# Films that contain gallium, calculated ionisation energy, minimum direct gap and mean nearest-neighbour distance

Calculated ionisation energy, minimum direct gap and mean nearest-neighbour distance of 13 films that contain gallium (PBE, VASP).

```
crystal             crystal structure                     film  ionisation energy (eV)  minimum direct gap (eV)  mean nearest-neighbour distance (Å)
GaAlN2(11-20)                     R3m                    7.9 Å                    5.59                      1.8                               1.8697
Al5GaSb6(010)                      Cm                   19.8 Å                    4.74                      1.0                               2.6880
GaInSb2(11-20)                    R3m                    6.8 Å                    4.61                      0.5                               2.7354
Ga2In3Sb4As(11-20)                R3m                    9.0 Å                    4.64                      0.7                               2.6936
GaSb(110)                           –   9 Å, Sb at the surface                    4.54                      0.8                               2.6798
Al4GaP5(100)                      I-4                   17.4 Å                    5.58                      1.2                               2.3489
Ga3Sb2As(110)                       –  13 Å, As at the surface                    4.58                      0.4                               2.6043
Al4GaSbAs4(11-20)                 R3m                    8.3 Å                    5.11                      1.3                               2.4862
GaN(110)                            –   8 Å, Ga at the surface                    5.72                      1.5                               1.9218
GaInAsN(11-20)                   P3m1                    7.4 Å                    4.69                      0.5                               2.1712
Cs2GaAgF6(110)                  Fm-3m                   12.7 Å                    6.40                      2.7                               2.2163
AlGaInAs3(11-20)                 P3m1                   10.4 Å                    5.03                      1.0                               2.5022
AlGaBiAs(11-20)                   R3m                    8.6 Å                    4.54                      0.6                               2.5568
```

GaInSb2(11-20) has the largest mean nearest-neighbour distance (2.7354 Å), GaAlN2(11-20) the smallest mean nearest-neighbour distance (1.8697 Å). As the ionisation energy rises, the mean nearest-neighbour distance mostly falls. Compared with AlGaBiAs(11-20), Ga2In3Sb4As(11-20) has the higher ionisation energy (4.64 eV against 4.54 eV), yet its mean nearest-neighbour distance of 2.6936 Å is larger than the 2.5568 Å of AlGaBiAs(11-20). The ionisation energy hardly separates GaAlN2(11-20) (5.59 eV) from Al4GaP5(100) (5.58 eV), while the mean nearest-neighbour distance does, at 1.8697 Å and 2.3489 Å.